The longitudinal speed of sound, shear modulus and minimum optical phonon frequency tabulated here were calculated for 13 crystals of space group P2_1/m. The calculations used PET-OMat-S and were run in UPET.

| crystal | longitudinal speed of sound (km/s) | shear modulus (GPa) | min. optical phonon at Γ (cm⁻¹) |
|---|---|---|---|
| Ni3PdSi4 | 6.05 | 57.0 | 96.83 |
| Ir2SiGe | 4.70 | 75.4 | 80.14 |
| Co2NiPd | 5.50 | 83.2 | 98.47 |
| AlCo2Ni | 5.98 | 77.6 | 129.47 |
| HfNb | 3.72 | 28.1 | 67.00 |
| Pd2SiGe | 4.86 | 45.3 | 83.81 |
| HfTiB2 | 6.72 | 154.5 | 150.63 |
| NiPdGe2 | 4.65 | 44.7 | 86.08 |
| ZrHfTaN3 | 5.92 | 111.5 | 89.76 |
| NaGeI3 | 1.35 | 2.2 | 17.91 |
| Ru2SiGe | 5.95 | 88.0 | 111.13 |
| NiIrGe2 | 4.59 | 63.7 | 74.14 |
| PdPtSi2 | 4.99 | 64.7 | 45.08 |

Crystals with a higher minimum optical phonon frequency tend, on the whole, to have a higher longitudinal speed of sound as well. An exception is NiPdGe2 compared with PdPtSi2: although the minimum optical phonon frequency of NiPdGe2 is higher (86.08 cm⁻¹ against 45.08 cm⁻¹), its longitudinal speed of sound is lower (4.65 km/s against 4.99 km/s). Ru2SiGe and Ni3PdSi4 also run against the tendency, in that the higher minimum optical phonon frequency belongs to Ru2SiGe (111.13 cm⁻¹, against 96.83 cm⁻¹ for Ni3PdSi4), while the longitudinal speed of sound of Ru2SiGe, 5.95 km/s, is lower than the 6.05 km/s found for Ni3PdSi4.